We calculated electron affinity, ionisation energy and band gap for 9 sheets that contain sulfur with r2SCAN+rVV10, using VASP 6.6.1. The table gives the results. Structural relaxation preceded these calculations and was done with rev-vdW-DF2.

```
crystal           form  electron affinity (eV)  ionisation energy (eV)  band gap (eV)
Sn2SeS        2 layers                   3.581                    4.51           0.93
Ge4SeS3   single layer                   3.402                    4.75           1.35
Ge2SeS    single layer                   3.279                    4.76           1.48
GeSnSeS   single layer                   4.046                    4.89           0.84
FeC2S2N2      2 layers                   4.774                    5.02           0.24
GeS           3 layers                   3.549                    5.12           1.58
WS2           4 layers                   4.121                    5.38           1.26
Sc2Ge2S5  single layer                   5.008                    6.19           1.18
VS2       single layer                   5.795                    6.28           0.48
```

A larger band gap generally goes with a smaller electron affinity in this set. The trend does not hold for WS2 and Sn2SeS. With 1.26 eV against 0.93 eV, the band gap of WS2 is larger, while its electron affinity, 4.121 eV against 3.581 eV, is larger. The mean band gap is 1.29 eV for the 5 crystals that contain germanium and 0.73 eV for the remainder.